Calculated values of maximum atomic spin moment and gap between filled and empty levels for 6 point defects in crystals that contain oxygen are collected in the table. All calculations used LAK and were run in VASP. Geometries come from a separate, earlier relaxation with HSE06.

```
crystal   crystal structure                                      defect  max. spin moment of an atom (μB)  gap between filled and empty levels (eV)
GeO2                 P3_121                                    16.7% Ni                              2.11                                     0.434
Mg2V2O7                C2/m   O vacancy (4-fold site), cell of 32 atoms                              0.89                                     0.654
MgSiO3                 C2/c                   B-doped, cell of 40 atoms                              0.70                                     1.269
Al2O3                  R-3c                  Cu-doped, cell of 40 atoms                              1.02                                     1.797
Li3PO4               Pmn2_1                  Br-doped, cell of 32 atoms                              0.30                                     1.880
Ta3NbO10                 P1  Ta vacancy (site 1 of 3), cell of 27 atoms                              0.42                                     1.985
```

Ordered by maximum atomic spin moment, the crystals fall roughly into the reverse order of gap between filled and empty levels. One departure from this trend concerns Cu-doped Al2O3 and the O vacancy in Mg2V2O7. Although the maximum atomic spin moment of Cu-doped Al2O3 is larger (1.02 μB versus 0.89 μB), its gap between filled and empty levels is larger (1.797 eV versus 0.654 eV). The maximum atomic spin moment ranges from 0.30 μB for Br-doped Li3PO4 to 2.11 μB for GeO2 with 16.7% Ni.